This table gives calculated values of mean nearest-neighbour distance and Debye temperature for 12 crystals that contain strontium. The calculations were done with PBE in the unnamed plane-wave code.

| crystal | mean nearest-neighbour distance (Å) | elastic Debye temperature (K) |
|---|---|---|
| SrTiO3 (I4/mcm) | 2.1107 | 604 |
| Sr2GaSbO6 (P4/mmm) | 2.1174 | 543 |
| SrCaTi2O6 (Pmm2) | 2.0125 | 529 |
| BaSrZr2O6 (Pmm2) | 2.2310 | 499 |
| Sr2NbSnO6 (P4/mmm) | 2.2072 | 490 |
| Ba2SrHf3O9 (P4/mmm) | 2.2594 | 475 |
| SrTi2PbO6 (Pmm2) | 1.9922 | 358 |
| BaSr3Si8 (R32) | 2.6976 | 344 |
| BaSrSi4 (C222_1) | 2.7136 | 335 |
| SrCeO3 (P3m1) | 2.3072 | 282 |
| SrCa3Hg2Sn2 (P-4m2) | 3.3514 | 224 |
| Sr2Ca (C2/c) | 4.0886 | 145 |

- Of the crystals in the table, SrTiO3 has the highest Debye temperature, at 604 K, and Sr2Ca has the lowest, at 145 K.
- In most cases, a crystal whose Debye temperature is higher has a smaller mean nearest-neighbour distance.
- Compared with SrTi2PbO6, Sr2GaSbO6 has the higher Debye temperature (543 K against 358 K), yet its mean nearest-neighbour distance of 2.1174 Å is larger than the 1.9922 Å of SrTi2PbO6.
- The 8 crystals that contain oxygen have a mean Debye temperature of 472 K, while the rest have a mean of 262 K.